### Computed longitudinal speed of sound, density and bulk modulus of selected crystals of space group I-4

The table lists the longitudinal speed of sound, density and bulk modulus of 13 crystals of space group I-4, calculated with MACE-MPA-0+D3(BJ) in MACE 0.3.16.

```
crystal     longitudinal speed of sound (km/s)  density (g/cm³)  bulk modulus (GPa)
Al4AsP3O16                                 4.4             2.36                  19
SnSiO4                                     3.7             3.28                  25
MgCu2GeTe4                                 3.4             5.43                  48
CdCu2GeTe4                                 3.3             6.00                  48
MgCdGe2P4                                  5.4             3.84                  80
KLaAu4O8                                   3.9             9.07                  90
CsLaAu4O8                                  3.9             9.29                 100
Sr2SiGeN4                                  6.8             5.10                 137
LuV2BiO8                                   5.6             6.96                 146
BaSrTiSnO6                                 6.8             6.18                 160
SiGeSn2O8                                  6.8             6.31                 210
LuTaSi2O8                                  7.0             7.61                 230
Hf2SiGeO8                                  6.8             8.03                 234
```

A general tendency is seen: as the density becomes higher, the bulk modulus mostly becomes higher too. An exception is seen for KLaAu4O8 and BaSrTiSnO6: KLaAu4O8 has the higher density of the two (9.07 g/cm³ against 6.18 g/cm³), yet its bulk modulus is lower (90 GPa against 160 GPa). Of the crystals listed, CsLaAu4O8 has the highest density, at 9.29 g/cm³, and Al4AsP3O16 the lowest, at 2.36 g/cm³.